The table lists defect formation energy, outward shift of the neighbours, maximum shift of a host atom and maximum gap near the Fermi level for 8 point defects in crystals that contain aluminium, all calculated with PBE+D3(BJ) in GPAW 26.7.0.

\begin{tabular}{lrrrrrr}
\hline
crystal & crystal structure & defect & defect formation energy (eV) & mean outward shift of neighbours (Å) & max. shift of a host atom (Å) & max. gap near the Fermi level (eV) \\
\hline
AlGaInAs3 & P3m1 & Al-on-Ga antisite, cell of 24 atoms & -0.2 & 0.0 & 0.02 & 0.34 \\
Al4Se3S & P3m1 & Se vacancy (site 3 of 3), cell of 31 atoms & 3.2 & -0.3 & 0.26 & 0.72 \\
Al2Se2BrCl & Pmm2 & Al vacancy (next to 2 Cl and 4 Se), −1.2\% biaxial strain in the (001) plane, cell of 23 atoms & 3.5 & 0.0 & 0.72 & 1.63 \\
Al2SeS & P-6m2 & Se-on-S antisite, cell of 32 atoms & 0.5 & 0.0 & 0.05 & 1.13 \\
Al4TeSe2S & P3m1 & S vacancy, cell of 31 atoms & 4.1 & -0.2 & 0.22 & 0.35 \\
AlGa2AsP2 & P3m1 & Al-on-Ga antisite (next to 3 As and 1 P), cell of 24 atoms & -0.3 & 0.0 & 0.02 & 1.37 \\
Al4SeS3 & P3m1 & S vacancy (site 1 of 3), cell of 31 atoms & 3.9 & -0.2 & 0.21 & 0.84 \\
Al2AsP & P-4m2 & As-on-Al antisite, cell of 32 atoms & 2.4 & 0.1 & 0.18 & 0.51 \\
\hline
\end{tabular}

On the whole, a higher defect formation energy went with a larger maximum shift of a host atom in this table. Against this tendency, the S vacancy in Al4TeSe2S had a higher defect formation energy than the Al vacancy in Al2Se2BrCl (4.1 eV and 3.5 eV) but a smaller maximum shift of a host atom (0.22 Å and 0.72 Å). Averaged over the 5 crystals that contain selenium, the defect formation energy was 3.0 eV. For the rest it was 0.6 eV.

The energies listed are for neutral defects, where atoms were exchanged with the pure elements.